Table: defect formation energy, maximum shift of a host atom, gap between filled and empty levels and outward shift of the neighbours for point defects in crystals that contain aluminium

Runs with r2SCAN in VASP 6.6.1 give the defect formation energy, maximum shift of a host atom, gap between filled and empty levels and outward shift of the neighbours of 12 point defects in crystals that contain aluminium shown below.

| crystal | crystal structure | defect | defect formation energy (eV) | max. shift of a host atom (Å) | gap between filled and empty levels (eV) | mean outward shift of neighbours (Å) |
|---|---|---|---|---|---|---|
| MnAl2O4 | spinel | Al vacancy, cell of 27 atoms | 8.250 | 0.4 | 0.00 | 0.247 |
| Al2SiO5 | Pnma | Si-on-Al antisite (6-fold site), cell of 32 atoms | 5.800 | 0.1 | 0.00 | -0.064 |
| Al2Ga2InN5 | R3m | In-on-Al antisite (site 2 of 2), cell of 30 atoms | 3.096 | 0.2 | 1.35 | 0.202 |
| AlGaAsP | R3m | As-on-Al antisite, cell of 28 atoms | 3.033 | 0.2 | 0.49 | 0.144 |
| AlInAsP | P3m1 | P-on-Al antisite, cell of 36 atoms | 3.019 | 0.1 | 0.54 | 0.041 |
| Al3SbP2 | Cc | Sb-on-Al antisite (site 1 of 3), cell of 36 atoms | 2.816 | 0.4 | 0.08 | 0.221 |
| Al3Ga5As8 | P3m1 | As-on-Al antisite (site 3 of 3), cell of 48 atoms | 2.643 | 0.2 | 0.52 | 0.144 |
| AlF3 | R-3c | F vacancy, cell of 31 atoms | 2.137 | 0.1 | 1.92 | -0.036 |
| Y6AlGaC2 | Fm-3m | Ga-on-Y antisite, cell of 30 atoms | 2.067 | 0.2 | 0.00 | -0.168 |
| AlIn5As6 | P3m1 | As-on-In antisite (site 5 of 5), cell of 36 atoms | 2.060 | 0.1 | 0.06 | -0.004 |
| Al3SbAsP | P3m1 | As-on-P antisite, cell of 24 atoms | 0.086 | 0.1 | 0.73 | 0.054 |
| Al3Ga2In3N8 | P3m1 | Al-on-Ga antisite (site 2 of 2), cell of 48 atoms | -1.927 | 0.1 | 0.76 | -0.054 |

Of all entries, the Al vacancy in MnAl2O4 has the largest outward shift of the neighbours, 0.247 Å, and the Ga-on-Y antisite in Y6AlGaC2 the smallest, -0.168 Å. Sorting by maximum shift of a host atom roughly sorts by outward shift of the neighbours too: the larger the maximum shift of a host atom, the larger the outward shift of the neighbours, on the whole. Not every pair follows the rule. The maximum shift of a host atom of the Ga-on-Y antisite in Y6AlGaC2 is larger than that of the P-on-Al antisite in AlInAsP, 0.2 Å against 0.1 Å, yet its outward shift of the neighbours, -0.168 Å, is smaller than that of the P-on-Al antisite in AlInAsP, 0.041 Å. Each defect is neutral. Atoms removed or added are exchanged with the pure elements.